For each of 10 point defects in crystals that contain aluminium, we calculated the change in volume per atom and distance to the site's neighbours with PBE, using VASP.

| crystal | crystal structure | defect | change in volume (%) | mean distance to neighbours (Å) |
|---|---|---|---|---|
| ScAlAs2 | R-3m | 12.5% S | −1.000 | 2.7313 |
| TaNbAl6 | P4/mmm | 8.33% Zn | 0.017 | 2.8214 |
| AlRu | CsCl type | Pt-doped, cell of 32 atoms | 0.238 | 2.6446 |
| Al | fcc | Ag-doped, cell of 27 atoms | 0.451 | 2.8661 |
| AlGaSbAs | Pmm2 | Te-doped, −3% biaxial strain in the (001) plane, cell of 32 atoms | 0.813 | 2.7263 |
| Ti5Al2C3 | R-3m | 16.7% B | 1.309 | 2.2049 |
| AlCuPt2 | P4/mmm | 25% Ag | 2.521 | 2.7821 |
| AlInB2P4 | R3m | Si-doped, cell of 32 atoms | 2.762 | 2.3471 |
| Al2GaN3 | P6_3mc | 16.7% O | 2.815 | 2.0488 |
| GaAlN2 | P3m1 | 16.7% C | 2.852 | 2.0197 |

On the whole, the larger the change in volume per atom, the smaller the distance to the site's neighbours. The rule does not hold for every pair. Although Ag-doped Al has the larger change in volume per atom (0.451 %, compared with −1.000 % for ScAlAs2 with 12.5% S), its distance to the site's neighbours of 2.8661 Å is larger than the 2.7313 Å of ScAlAs2 with 12.5% S. Likewise, AlCuPt2 with 25% Ag has a larger change in volume per atom than Pt-doped AlRu (2.521 % and 0.238 %), and yet the distance to the site's neighbours is larger for AlCuPt2 with 25% Ag, with 2.7821 Å as opposed to 2.6446 Å for Pt-doped AlRu.